Calculations with PBE+D3(BJ) in SIESTA give the maximum atomic spin moment and maximum gap near the Fermi level of the 10 point defects in crystals that contain oxygen listed here. Before these calculations, the structures were relaxed with a different method, PBEsol.

```
crystal  crystal structure                                                            defect  max. spin moment of an atom (μB)  max. gap near the Fermi level (eV)
ZnO               P4_2/mnm  P-doped, +3% biaxial strain in the (001) plane, cell of 32 atoms                             0.432                                 0.5
BaSnO3    cubic perovskite                                      Ba vacancy, cell of 34 atoms                             0.104                                 0.6
K2HgO2              I4/mmm                                        Al-doped, cell of 25 atoms                             0.402                                 0.9
GeSn3O8               Cmmm                        Sn vacancy (site 1 of 2), cell of 23 atoms                             0.557                                 1.0
SrAu2O4             I4_1/a                                      Sr vacancy, cell of 27 atoms                             0.165                                 1.4
GaInO3            P6_3/mmc                                      Ga vacancy, cell of 29 atoms                             0.496                                 1.4
MgZnO2                P3m1                                      Mg vacancy, cell of 35 atoms                             0.325                                 2.0
Al4SnO8               C2/m                        Al vacancy (4-fold site), cell of 25 atoms                             0.610                                 3.1
Lu2O3                 Ia-3                        Lu vacancy (site 2 of 2), cell of 39 atoms                             0.194                                 4.0
Si3CO8                  C2                                        In-doped, cell of 48 atoms                             0.267                                 4.6
```

There is no obvious connection here between the maximum atomic spin moment and the maximum gap near the Fermi level.